**Results for crystals of two elements: density and elastic constant C44**

This table covers 15 crystals of two elements. For each of them it gives the density and elastic constant C44. The values come from r2SCAN calculations run in VASP.

| crystal | density (g/cm³) | C44 (GPa) |
|---|---|---|
| CrB3 (R-3m) | 4.436 | 232.6 |
| Ta2N (P-31m) | 15.603 | 172.4 |
| OsSi (P2_13) | 13.405 | 165.1 |
| MnNi (CsCl type) | 7.595 | 123.4 |
| CoSi (CsCl type) | 6.853 | 99.5 |
| V2W (cubic Laves) | 11.218 | 95.8 |
| KB6 (Pm-3m) | 2.309 | 87.0 |
| EuB6 (Pm-3m) | 5.033 | 71.8 |
| InCu3 (Cu3Au type) | 9.147 | 71.2 |
| AlAs (Pa-3) | 4.002 | 51.4 |
| Li3Bi (Fm-3m) | 5.028 | 43.3 |
| YAu (CsCl type) | 10.284 | 35.3 |
| LaCd (CsCl type) | 6.886 | 32.4 |
| BaPb2 (CdI2 type) | 8.039 | 24.7 |
| NiS (P4_2/mmc) | 4.829 | 11.7 |

The density and the elastic constant C44 show no clear relation in this table. Sorted by elastic constant C44, the table starts with NiS at 11.7 GPa. It ends with CrB3 at 232.6 GPa.